## A look at copper interstitials through their maximum shift of a host atom and defect formation energy

For 11 copper interstitials, we calculated the maximum shift of a host atom and defect formation energy with MACE-MPA-0, using MACE. The results are collected in the table that follows.

```
crystal    crystal structure                                                                       defect  max. shift of a host atom (Å)  defect formation energy (eV)
ZnAlInSe4                I-4                                            Cu interstitial, cell of 36 atoms                          0.110                         0.182
GaBP2                    R3m  Cu interstitial, +1.6% biaxial strain in the (0001) plane, cell of 29 atoms                          0.744                         0.933
Ba3AlAs3                Cmce                                            Cu interstitial, cell of 29 atoms                          0.707                         0.978
Si9GeC2                   Pm                                            Cu interstitial, cell of 25 atoms                          0.224                         1.193
Si9Ge                    R3m                                            Cu interstitial, cell of 31 atoms                          0.073                         1.206
Si2Ge                   C2/m                                            Cu interstitial, cell of 37 atoms                          0.076                         1.252
Al3AsP2                 P3m1                                            Cu interstitial, cell of 25 atoms                          0.070                         1.351
MoSiC2                P6_3mc                                            Cu interstitial, cell of 33 atoms                          0.930                         1.413
Al4C3                   R-3m                                            Cu interstitial, cell of 29 atoms                          0.169                         2.269
MoSi3C4                 P3m1                                            Cu interstitial, cell of 33 atoms                          0.200                         2.674
Ge3N4                  I-43d                                            Cu interstitial, cell of 29 atoms                          0.404                         3.595
```

The maximum shift of a host atom does not appear to follow the defect formation energy in any clear way for this set of crystals. No crystal here exceeds the Cu interstitial in MoSiC2 in maximum shift of a host atom, which reaches 0.930 Å, and none falls below the Cu interstitial in Al3AsP2, at 0.070 Å.